**Densities of states at the Fermi level of crystals that contain titanium**

This table lists the densities of states at the Fermi level of 14 crystals that contain titanium. The values were calculated with PBE in FLEUR. The structures used here come from an earlier relaxation with PBEsol. The mean atomic mass column was not calculated. It comes from the formula of each crystal.

```
crystal       structure  mean atomic mass (u)  DOS at the Fermi level (states/eV per atom)
Ti2CN            P4/mmm                 30.44                                          0.3
TiSi2              Fddd                 34.68                                          0.4
Ti4Al2CO          P-3m1                 34.18                                          0.4
TiN           rock salt                 30.94                                          0.4
TiCoRuSi6          I4mm                 41.82                                          0.4
Ti2AlN         P6_3/mmc                 34.18                                          0.5
Ti4Al2CN          P-3m1                 33.93                                          0.5
Ti4Al2PC          P-3m1                 36.05                                          0.6
TiN            P6_3/mmc                 30.94                                          0.6
TiAs           P6_3/mmc                 61.39                                          0.8
Ti3Co3SiGe2       P-62m                 54.86                                          0.9
Ti3Au        Cu3Au type                 85.14                                          1.7
Ti3Ag        Cu3Au type                 62.87                                          2.2
Pr2TiCdO6         Fm-3m                 53.81                                          2.4
```

The columns for density of states at the Fermi level and mean atomic mass show a trend. The mean atomic mass mostly increases as the density of states at the Fermi level increases. Comparing TiN (P6_3/mmc) and TiCoRuSi6 shows an exception. The density of states at the Fermi level is higher for TiN (P6_3/mmc) (0.6 states/eV per atom) than for TiCoRuSi6 (0.4 states/eV per atom). The mean atomic mass, however, is lower for TiN (P6_3/mmc) (30.94 u) than for TiCoRuSi6 (41.82 u). The mean density of states at the Fermi level differs between two groups. It is 0.5 states/eV per atom for the 5 crystals that contain nitrogen. It is 1.1 states/eV per atom for the others. Pr2TiCdO6 has a density of states at the Fermi level of 2.4 states/eV per atom. This is the highest density of states at the Fermi level in the table. Ti2CN has the lowest density of states at the Fermi level, at 0.3 states/eV per atom. These results do not prove that the crystals can be made. Some of the crystals exist only on paper.